Computed Young's modulus and bulk modulus for crystals of space group C2 that contain germanium

Here you'll find 15 crystals of space group C2 that contain germanium. For each, the Young's modulus and bulk modulus were calculated with MACE-MPA-0 in MACE 0.3.16.

```
crystal,Young's modulus (GPa),bulk modulus (GPa)
Si3Ge2O10,25.15,15.85
HfSiGeSnO8,30.56,12.89
GaAuGeTe2Se2,35.88,28.61
Ge5Sn2Pb3,37.16,34.56
SiGe5Sn2Pb2,44.62,39.78
Al2Ga2GeSb2Te,61.40,49.36
CdGe2SnO7,112.89,122.90
LuScGe2O7,137.06,139.93
Ge3Sn3N8,148.89,145.35
CdSi2GeO7,149.77,157.63
ZrTiSi2Ge2,207.66,134.25
ZrTiSi3Ge,215.23,138.97
ZrNbSi2Ge2,252.58,162.81
HfTaSi2Ge2,263.25,171.87
Ta3SiGe5,307.15,193.94
```

Ta3SiGe5 comes out on top for Young's modulus with 307.15 GPa, while Si3Ge2O10 sits at the bottom with 25.15 GPa. On the whole, a higher bulk modulus goes along with a higher Young's modulus in this table. LuScGe2O7 and ZrTiSi2Ge2 go against the trend. With 139.93 GPa against 134.25 GPa, LuScGe2O7 has the higher bulk modulus, yet its Young's modulus of 137.06 GPa is lower than the 207.66 GPa of ZrTiSi2Ge2. Ge3Sn3N8 breaks the pattern too when set against ZrTiSi3Ge. Its bulk modulus is higher (145.35 GPa compared with 138.97 GPa), but the Young's modulus of Ge3Sn3N8 (148.89 GPa) is lower than that of ZrTiSi3Ge (215.23 GPa). The 3 crystals that contain zirconium have a mean Young's modulus of 225.16 GPa, the others one of 112.81 GPa.